**Volume per atom and density of states near the Fermi level across crystals of space group R-3m**

Values for volume per atom and density of states near the Fermi level of 15 crystals of space group R-3m come from PW91 calculations run in SIESTA 5.4.2.

```
crystal,volume per atom (Å³),DOS within 0.2 eV of the Fermi level (states/eV per atom)
La2AlAgAu4,22.131,0.498
Li5Zr2,19.765,0.747
ScGaP2,18.422,0.316
KCu4As2,18.350,0.298
IrRu,14.153,0.941
Ni4CuPdSn2,13.954,0.616
FePd,13.902,0.928
CoPd,13.365,1.147
ZrHfN2,11.997,0.318
HfTaC2,11.867,0.283
ZrAlC2,11.657,0.579
HfTiC2,11.476,0.148
NaNbO2,11.294,0.375
TiNbN2,10.275,0.433
MgCuO2,9.805,0.776
```

CoPd has the highest density of states near the Fermi level (1.147 states/eV per atom), HfTiC2 the lowest (0.148 states/eV per atom). The density of states near the Fermi level says little about the volume per atom here. The density of states near the Fermi level averages 0.897 states/eV per atom over the 3 crystals that contain palladium and 0.476 states/eV per atom over the rest.